Below are the volume per atom, net spin moment per atom and formation energy of 7 crystals that contain manganese. All values come from PBE calculations run in VASP.

| crystal | structure | volume per atom (Å³) | net moment per atom (μB) | formation energy (eV/atom) |
|---|---|---|---|---|
| Sc3Mn2Sb3 | P6_3/mcm | 20.72 | 0.000 | -0.461 |
| LaMn5As3 | Cmcm | 15.82 | 0.000 | -0.406 |
| Ta3Mn2B | P4_132 | 14.81 | 0.000 | -0.020 |
| Zr4MnAs | P4/mcc | 19.79 | 0.000 | -0.444 |
| Sc4Mn3Ga16 | P4/mmm | 17.04 | 0.248 | -0.357 |
| Mn4Al3B2 | P4/mmm | 10.68 | 0.531 | -0.300 |
| Mn2Ga2Rh3As | Pbam | 14.14 | 0.784 | -0.357 |

The formation energy is highest for Ta3Mn2B (-0.020 eV/atom) and lowest for Sc3Mn2Sb3 (-0.461 eV/atom). A higher formation energy is, as a rule, accompanied by a smaller volume per atom. Compare Ta3Mn2B and Mn4Al3B2: the formation energy is -0.020 eV/atom for Ta3Mn2B and -0.300 eV/atom for Mn4Al3B2, while the volume per atom is 14.81 Å³ and 10.68 Å³. So the crystal with the higher formation energy here has the larger volume per atom.